Calculations with MACE-MPA-0+D3(BJ) in MACE 0.3.16 were carried out for 7 crystals that contain caesium. The table gives the resulting mean nearest-neighbour distance and density. The mean atomic mass is derived from the formula alone and does not come from the calculations.

| crystal | structure | mean nearest-neighbour distance (Å) | mean atomic mass (u) | density (g/cm³) |
|---|---|---|---|---|
| Cs2SrV4O12 | P4/mmm | 1.921 | 39.43 | 3.41 |
| CsRbO2 | Pmmm | 2.212 | 62.59 | 4.19 |
| Cs2NaFeF6 | Fm-3m | 2.263 | 45.86 | 4.35 |
| Cs2Zn3SN2 | P6/mmm | 2.412 | 65.25 | 3.84 |
| Cs2InCuI6 | Fm-3m | 3.098 | 120.56 | 5.13 |
| CsPbI3 | cubic perovskite | 3.419 | 144.16 | 4.75 |
| CsCl | CsCl type | 3.578 | 84.18 | 3.96 |

- CsCl shows the largest mean nearest-neighbour distance, 3.578 Å, whereas Cs2SrV4O12 shows the smallest, 1.921 Å.
- In most cases, a crystal with a higher mean atomic mass also has a larger mean nearest-neighbour distance.
- The tendency does not hold for CsRbO2 and Cs2NaFeF6. Although the mean atomic mass of CsRbO2 is higher (62.59 u, compared with 45.86 u), its mean nearest-neighbour distance of 2.212 Å is smaller than the 2.263 Å of Cs2NaFeF6.